## Crystals of four elements: maximum atomic spin moment and density

The table covers 20 crystals of four elements. Its columns give the maximum atomic spin moment and density, as calculated with rev-vdW-DF2 in VASP.

\begin{tabular}{lrrr}
\hline
crystal & structure & max. spin moment of an atom (μB) & density (g/cm³) \\
\hline
TiPtTe2Se2 & P-3m1 & 0.3 & 7.6 \\
Re4TeSe5S2 & P3m1 & 0.3 & 9.2 \\
ReWTeSe3 & P3m1 & 0.3 & 9.3 \\
VSnSe2S2 & Pm & 0.7 & 4.9 \\
VW3Se3S5 & P3m1 & 0.7 & 7.4 \\
VReTe2S2 & P-6m2 & 0.8 & 7.2 \\
V2W2Te7Se & P3m1 & 0.8 & 8.1 \\
ZrVMoS6 & P3m1 & 1.0 & 4.2 \\
CoIrAs2O6 & P4mm & 1.1 & 7.1 \\
Zr2HfVSe8 & P2/m & 1.3 & 6.1 \\
Ba2CdOsO6 & Fm-3m & 1.3 & 7.7 \\
MnWSe2S2 & P3m1 & 1.3 & 6.9 \\
FeWSeS3 & P3m1 & 1.5 & 6.5 \\
VInP2Cl2 & Pm & 1.8 & 3.9 \\
Cr2SBr2O & Pmm2 & 3.0 & 4.3 \\
Zn3CrTl2Se4 & P-4m2 & 3.6 & 6.8 \\
MnBeSbCl & Cm & 4.0 & 4.5 \\
Mn2P2Te3S3 & Cm & 4.0 & 4.6 \\
MnNiI2Cl2 & Cm & 4.3 & 4.7 \\
MnH4S2Cl2 & C2/m & 4.4 & 2.2 \\
\hline
\end{tabular}

The mean maximum atomic spin moment is 3.6 μB for the 5 crystals that contain manganese. It is 1.2 μB for the rest. Crystals with a larger maximum atomic spin moment mostly have a lower density. The tendency does not hold for Zn3CrTl2Se4 and ZrVMoS6. The maximum atomic spin moment of Zn3CrTl2Se4 is larger: 3.6 μB against 1.0 μB. But its density is higher: 6.8 g/cm³ against 4.2 g/cm³. Ba2CdOsO6 and VSnSe2S2 likewise depart from the pattern. Although Ba2CdOsO6 has a larger maximum atomic spin moment (1.3 μB versus 0.7 μB), its density is higher (7.7 g/cm³ versus 4.9 g/cm³).